The following table gives calculated values of minimum optical phonon frequency and elastic constant C13 for 7 crystals that contain fluorine. All calculations used MACE-MPA-0 and were run in MACE 0.3.16.

```
crystal            min. optical phonon at Γ (cm⁻¹)  C13 (GPa)
Cs3CuF5 (P4/mbm)                             −59.1       13.7
Cs3PtF5 (P4/mbm)                             −46.3       15.5
K2WCl2F4 (P4/mmm)                             11.1       11.2
Pt3PO4F3 (R3)                                 46.2       21.2
Cu3PO4F3 (R3)                                 54.7       22.6
K2PdF4 (I4/mmm)                               72.8       26.4
MnNiF6 (R-3)                                 117.2       25.5
```

At one end of the elastic constant C13 range stands K2PdF4 with 26.4 GPa. At the other end stands K2WCl2F4 with 11.2 GPa. As a rule, though not without exception, a crystal with a higher minimum optical phonon frequency also has a higher elastic constant C13. The trend does not hold for every pair. K2WCl2F4 has the higher minimum optical phonon frequency (11.1 cm⁻¹ against −59.1 cm⁻¹), yet its elastic constant C13 is lower than that of Cs3CuF5 (11.2 GPa against 13.7 GPa).

In the table, a negative phonon frequency denotes an imaginary frequency. Its presence shows that the structure is not stable in this form.